### Calculated volume per atom and Young's modulus for crystals of space group Fm-3m

The table below lists the volume per atom and Young's modulus of 9 crystals of space group Fm-3m, calculated with HSE06 in the unnamed code. The mean atomic mass is not a result of the calculations. It follows directly from the chemical formula.

```
crystal   mean atomic mass (u)  volume per atom (Å³)  Young's modulus (GPa)
MgMnF6                   24.15                13.509                 109.80
KBaV2O6                  37.43                11.276                 327.10
CaSiF6                   22.77                15.352                  74.46
Cu7Ge                    64.68                12.312                 141.90
SrMnF6                   32.07                18.688                  53.52
CaMnF6                   26.13                16.665                  67.01
NbMo3                    95.19                15.865                 301.05
KBaTa2O6                 63.43                13.140                 298.62
BaMnF6                   38.28                21.097                  41.80
```

The Young's modulus ranges from 41.80 GPa for BaMnF6 to 327.10 GPa for KBaV2O6. The volume per atom and the Young's modulus tend to run in opposite directions: where the volume per atom is larger, the Young's modulus is usually lower. Compare NbMo3 and MgMnF6: the volume per atom is 15.865 Å³ for NbMo3 and 13.509 Å³ for MgMnF6, so NbMo3 has the larger volume per atom. Its Young's modulus, however, is higher: 301.05 GPa against 109.80 GPa.